For 18 point defects in crystals that contain silicon we calculated the maximum shift of a host atom, outward shift of the neighbours and defect formation energy with PET-OMAD-S, using UPET, and the results are collected in the following table.

| crystal | crystal structure | defect | max. shift of a host atom (Å) | mean outward shift of neighbours (Å) | defect formation energy (eV) |
|---|---|---|---|---|---|
| SiGe | R3m | Ge-on-Si antisite (next to 1 Ge and 3 Si), +2.4% biaxial strain in the (0001) plane, cell of 32 atoms | 0.040 | 0.04 | -0.11 |
| LiRh2Si2 | P4/mbm | Rh vacancy, cell of 29 atoms | 0.071 | -0.02 | 2.46 |
| Si3Ge3N8 | P-6 | Si-on-Ge antisite, cell of 28 atoms | 0.087 | -0.08 | -2.43 |
| Ti2TaNbSi4 | Pmmm | Ti vacancy (next to 8 Si and 4 Ta), cell of 31 atoms | 0.106 | -0.07 | 2.23 |
| HfTiSi2 | Pmn2_1 | Hf vacancy, cell of 31 atoms | 0.132 | -0.09 | 3.50 |
| Si3Ge4Sn | Pmm2 | Sn-on-Ge antisite (next to 4 Si), cell of 32 atoms | 0.136 | 0.13 | 0.30 |
| Si3Sn | R3 | Si-on-Sn antisite (site 3 of 3), cell of 24 atoms | 0.178 | -0.17 | 0.37 |
| MoSiC2 | P3m1 | Mo vacancy (site 2 of 2), cell of 31 atoms | 0.202 | 0.10 | 3.52 |
| SiC | P6_3mc | C-on-Si antisite (site 2 of 2), cell of 32 atoms | 0.218 | -0.19 | 3.20 |
| TiPd2WSi4 | P4/mmm | Ti-on-Pd antisite (next to 2 Pd, 8 Si and 4 W), cell of 32 atoms | 0.226 | 0.00 | 0.57 |
| SiSn3C4 | P-43m | Sn-on-Si antisite, cell of 32 atoms | 0.236 | 0.24 | 1.68 |
| TiTaSiC3 | Imm2 | Ta vacancy, cell of 29 atoms | 0.251 | 0.24 | 5.12 |
| Si3C | P-4m2 | C vacancy, cell of 31 atoms | 0.293 | -0.18 | 1.87 |
| Si2GeC | R3m | Si-on-C antisite, cell of 28 atoms | 0.332 | 0.30 | -0.50 |
| Si7C | P-4m2 | C vacancy, cell of 31 atoms | 0.347 | 0.00 | 0.70 |
| Si5Ge2C | I-4 | Ge-on-C antisite, cell of 32 atoms | 0.361 | 0.36 | 0.51 |
| WSiC2 | P3m1 | C vacancy (next to 1 Si and 3 W), cell of 35 atoms | 0.619 | 0.06 | 0.01 |
| SiGeSn | Pm | Sn vacancy (next to 2 Ge, 1 Si and 1 Sn), cell of 23 atoms | 0.743 | -0.53 | 2.16 |

The largest maximum shift of a host atom belongs to the Sn vacancy in SiGeSn (0.743 Å). The smallest maximum shift of a host atom belongs to the Ge-on-Si antisite in SiGe (0.040 Å). Sorting by maximum shift of a host atom leaves the outward shift of the neighbours without a clear pattern.

All defects are neutral, and their energies refer to atoms exchanged with the pure elements.